Crystals of space group Imm2: longitudinal speed of sound, Debye temperature, Young's modulus and mean nearest-neighbour distance

The table below lists longitudinal speed of sound, Debye temperature, Young's modulus and mean nearest-neighbour distance for 9 crystals of space group Imm2. All values are calculated, using PBEsol in the unnamed code.

| crystal | longitudinal speed of sound (km/s) | elastic Debye temperature (K) | Young's modulus (GPa) | mean nearest-neighbour distance (Å) |
|---|---|---|---|---|
| Hg3TeSeS | 2.9 | 142.48 | 37.3 | 2.6410 |
| NaLi2C3 | 6.1 | 451.12 | 39.6 | 1.7808 |
| ZnCdHgSe3 | 3.5 | 187.52 | 48.6 | 2.5475 |
| AlIn2Sb3 | 3.8 | 218.49 | 59.9 | 2.7164 |
| Cu2GeSe2S | 4.6 | 284.53 | 76.7 | 2.3043 |
| Al2Ga3Sb4As | 4.4 | 276.94 | 80.0 | 2.6005 |
| GaIn4As2P3 | 4.6 | 285.42 | 82.9 | 2.5257 |
| SiGe3Sn2 | 4.6 | 299.61 | 92.5 | 2.4821 |
| TaNbP2 | 6.4 | 484.46 | 302.2 | 2.5150 |

If you sort by longitudinal speed of sound, the mean nearest-neighbour distance mostly drops as you go. A higher longitudinal speed of sound tends to mean a smaller mean nearest-neighbour distance. TaNbP2 and Cu2GeSe2S go against this. TaNbP2 has the higher longitudinal speed of sound of the two (6.4 km/s against 4.6 km/s), but its mean nearest-neighbour distance is larger: 2.5150 Å against 2.3043 Å. The mean nearest-neighbour distance ranges from 1.7808 Å for NaLi2C3 to 2.7164 Å for AlIn2Sb3.